# Table of formation energy, density and mean nearest-neighbour distance for crystals that contain niobium

We have now calculated the formation energy, density and mean nearest-neighbour distance for 12 crystals that contain niobium, using WC in SIESTA, and the results are collected in the table. The mean atomic mass is given by the formula of each crystal and is not an output of the calculations.

| crystal | structure | formation energy (eV/atom) | mean atomic mass (u) | density (g/cm³) | mean nearest-neighbour distance (Å) |
|---|---|---|---|---|---|
| NaNb2CuO6 | R3 | −2.2786 | 36.83 | 5.36 | 1.9757 |
| Zr2TiNbO8 | I-4 | −3.2401 | 37.60 | 5.76 | 1.9509 |
| Nb3VO8 | C2/m | −2.7416 | 38.14 | 5.59 | 2.0038 |
| Zr2TiNb2N5 | R-3m | −1.8716 | 48.62 | 7.42 | 2.2018 |
| ZrNbN2 | Imma | −1.7780 | 53.04 | 7.83 | 2.2330 |
| Nb7MoN8 | P2/m | −1.2617 | 53.65 | 8.42 | 2.1684 |
| HfNb7N8 | P2/m | −1.4880 | 58.81 | 9.07 | 2.1750 |
| TaNb2N3 | P-62m | −1.5629 | 68.13 | 10.52 | 2.2138 |
| TaNb3P4 | Pmm2 | −1.0761 | 72.95 | 7.72 | 2.5251 |
| Nb6CoCu | Pm-3 | 0.0064 | 84.99 | 8.75 | 2.5769 |
| Ta4Nb2AsPC4 | Cm | −0.2260 | 88.63 | 10.52 | 2.1977 |
| TaNb | CsCl type | 0.0016 | 136.93 | 12.82 | 2.8452 |

On the whole, the mean atomic mass follows the formation energy upward, although some crystals may not fit the trend. Compare Nb7MoN8 with TaNb2N3. The formation energy is higher for Nb7MoN8 (−1.2617 eV/atom against −1.5629 eV/atom), but the mean atomic mass of Nb7MoN8 is lower (53.65 u against 68.13 u). The 3 crystals that contain oxygen have a mean formation energy of −2.7534 eV/atom, compared with −1.0285 eV/atom for the rest.